This table holds the density and mean nearest-neighbour distance for 10 crystals of space group Ia-3. None of it is measured: the numbers were computed with PBEsol, using Quantum ESPRESSO 7.5. The mean atomic mass is not a calculated result. It follows directly from the formula.

```
crystal  density (g/cm³)  mean nearest-neighbour distance (Å)  mean atomic mass (u)
In2O3              7.078                                2.138                  55.5
Sn                 6.269                                2.853                 118.7
Ga2O3              6.202                                1.946                  37.5
La2O3              6.013                                2.400                  65.2
Ge                 5.778                                2.453                  72.6
Y2O3               5.117                                2.241                  45.2
Mn2O3              5.077                                1.917                  31.6
V2O3               4.974                                1.950                  30.0
Sc2O3              3.908                                2.079                  27.6
Al2O3              3.821                                1.866                  20.4
```

The highest density belongs to In2O3, with 7.078 g/cm³, and the lowest density to Al2O3, with 3.821 g/cm³. Crystals with a higher mean atomic mass tend to have a higher density as well, though this is a tendency and not a strict rule. Take Ge (mean atomic mass 72.6 u, density 5.778 g/cm³) and In2O3 (mean atomic mass 55.5 u, density 7.078 g/cm³). The first has the higher mean atomic mass, but its density is lower, which goes against the trend. For Ge the atoms are heavier than for In2O3, yet Ge is less dense. The reason is that they take up more room, 20.87 Å³ per atom compared with 13.03 Å³, and density is mean atomic mass over volume per atom. Look at Sc2O3 3.908 g/cm³, Y2O3 5.117 g/cm³, La2O3 6.013 g/cm³. One element is swapped for the next one down its group each time, and the density increases at every step.